### Calculated electron affinity and band gap for sheets that contain chlorine

Calculated values of electron affinity and band gap for 10 sheets that contain chlorine follow. Method: HSE06@PBE, program: GPAW. All geometries come from a prior relaxation with rev-vdW-DF2.

| crystal | form | electron affinity (eV) | band gap (eV) |
|---|---|---|---|
| MgCl2 | single layer | 1.8 | 7.441 |
| CaCl2 | 2 layers | 1.8 | 7.244 |
| ZnCl2 | 3 layers | 3.1 | 5.755 |
| CdSnCl4 | single layer | 3.4 | 3.918 |
| PbCl2 | parallel, Cl over a deeper Cl | 4.1 | 3.858 |
| WCl2O2 | 2 layers | 5.7 | 3.293 |
| Ag2ReCl6 | 2 layers | 4.7 | 2.468 |
| MoCl3 | single layer | 4.3 | 1.654 |
| Ge2NCl | single layer | 4.3 | 1.432 |
| GeSnPCl | 2 layers | 4.4 | 1.425 |

A larger band gap tends to go with a smaller electron affinity in this set. Counterexample: WCl2O2, band gap 3.293 eV, electron affinity 5.7 eV, against Ge2NCl, band gap 1.432 eV, electron affinity 4.3 eV. The band gap is larger for WCl2O2, the electron affinity larger.